## Calculated maximum shift of a host atom, defect formation energy and outward shift of the neighbours for point defects in crystals that contain scandium

The table below lists the maximum shift of a host atom, defect formation energy and outward shift of the neighbours of 11 point defects in crystals that contain scandium, all calculated with PBEsol in VASP 6.6.1.

| crystal | crystal structure | defect | max. shift of a host atom (Å) | defect formation energy (eV) | mean outward shift of neighbours (Å) |
|---|---|---|---|---|---|
| ScAlCu2O4 | C2/m | Al-on-Sc antisite, cell of 32 atoms | 0.154 | 1.141 | -0.14 |
| Sc2InN3 | Immm | Sc-on-In antisite, cell of 30 atoms | 0.082 | -4.669 | -0.06 |
| ScPd3 | Cu3Au type | Pd vacancy, cell of 31 atoms | 0.048 | 1.955 | -0.03 |
| LuScTa2O8 | P2 | O vacancy (next to 1 Lu, 1 Sc and 1 Ta), cell of 23 atoms | 0.102 | 6.894 | -0.03 |
| Sc2InNi2 | P4/mbm | Ni vacancy, cell of 29 atoms | 0.087 | 0.879 | 0.00 |
| Sc5Al3N8 | P-6m2 | N vacancy (site 4 of 5), cell of 47 atoms | 0.155 | 3.576 | 0.04 |
| YScTa2O8 | P2 | Sc-on-Ta antisite (site 2 of 2), cell of 24 atoms | 0.121 | 4.174 | 0.09 |
| Y2ScAlO6 | R-3 | Al vacancy, cell of 39 atoms | 0.602 | 12.205 | 0.16 |
| YSc4N5 | R-3m | Sc vacancy (site 2 of 2), cell of 29 atoms | 0.164 | 9.857 | 0.16 |
| LaScO3 | Pnma | La-on-Sc antisite, cell of 40 atoms | 0.264 | 2.498 | 0.19 |
| CuScO2 | R-3m | Sc vacancy, cell of 27 atoms | 0.307 | 10.606 | 0.26 |

There is a general trend in the table for the maximum shift of a host atom to be larger where the outward shift of the neighbours is larger. The trend does not hold for the Ni vacancy in Sc2InNi2 and the Al-on-Sc antisite in ScAlCu2O4. The Ni vacancy in Sc2InNi2 has a larger outward shift of the neighbours than the Al-on-Sc antisite in ScAlCu2O4 (0.00 Å and -0.14 Å). Its maximum shift of a host atom of 0.087 Å is still smaller than the 0.154 Å of the Al-on-Sc antisite in ScAlCu2O4. Averaged over the 3 crystals that contain aluminium, the maximum shift of a host atom is 0.304 Å. For the remaining crystals it is 0.147 Å.

These are neutral defects, and the energies assume atoms are exchanged with the pure elements.